The table lists the effective hole mass and mean nearest-neighbour distance of 21 crystals of space group Amm2, calculated with LDA in CP2K 2026.2.

```
crystal      hole mass (mₑ)  mean nearest-neighbour distance (Å)
Mg4Te2SeS             0.406                               2.5738
SnSiO3                0.990                               1.8695
Al4GaIn3As8           0.126                               2.4707
AlGaIn2AsP3           0.161                               2.4148
Al4SbAs3              0.229                               2.4641
AlGa3P4               0.229                               2.3420
GaIn3P4               0.127                               2.4369
In2IBr                0.200                               3.0623
GaB5P3N3              0.141                               1.6063
Mg2Zn2TeS3            0.368                               2.3941
Al3B3PN5              1.251                               1.5964
Ga8As5P3              0.131                               2.3765
La2I3F3               0.885                               2.6622
Ga2In2AsP3            0.114                               2.4144
GeSnO3                1.390                               1.9377
InB5P3N3              0.102                               1.6327
ZnSn3O4               0.676                               2.0808
SnPbO3                0.954                               2.0631
PbZrO3                0.543                               2.0709
AlIn3P4               0.182                               2.4376
AlB5P3N3              0.153                               1.6006
```

The largest effective hole mass in the table belongs to GeSnO3 (1.390 mₑ), the smallest to InB5P3N3 (0.102 mₑ). Within this set, effective hole mass and mean nearest-neighbour distance appear unrelated.